**Calculated band gaps of crystals of space group Imm2**

For 15 crystals of space group Imm2, the band gaps given below were obtained from LDA calculations carried out in GPAW. All values refer to crystal structures that had been relaxed with PBEsol in an earlier step. No calculation is needed for the mean atomic mass, which follows from the composition given by the formula.

```
crystal,mean atomic mass (u),band gap (eV)
YScAl2O6,28.38,3.8
K4HfCO6,36.91,3.2
ZrTiSnPbO6,56.10,1.6
AlGa2P3,43.23,1.5
Ge2SnC3,50.00,1.3
Al5As2P3,37.77,1.2
Al4BSbAs4,54.02,1.0
Al2GaP2N,33.27,0.8
Al3SbP2,44.11,0.7
Ga3SbP2,65.48,0.6
In3AsPN,77.39,0.0
Ge2SnPb2C,115.06,0.0
Al2NiCu,44.05,0.0
GaIn2SbAs2,95.16,0.0
In3SbP2,88.03,0.0
```

Replacing one element successively by those below it in its group lowers the band gap at each step (Al3SbP2 0.7 eV, Ga3SbP2 0.6 eV, In3SbP2 0.0 eV). Band gap and mean atomic mass are negatively correlated in this set: crystals whose band gap is larger mostly have a lower mean atomic mass. This does not apply to every pair. ZrTiSnPbO6 has a larger band gap than Al2GaP2N (1.6 eV and 0.8 eV) and nevertheless a higher mean atomic mass (56.10 u and 33.27 u). The tendency is also not followed by Al4BSbAs4 relative to Al2NiCu. The band gap is larger for Al4BSbAs4 (1.0 eV) than for Al2NiCu (0.0 eV), whereas the mean atomic mass is higher for Al4BSbAs4 (54.02 u) than for Al2NiCu (44.05 u). Among the entries, 3 crystals contain oxygen. Their mean band gap is 2.9 eV, against 0.6 eV for the rest of the table.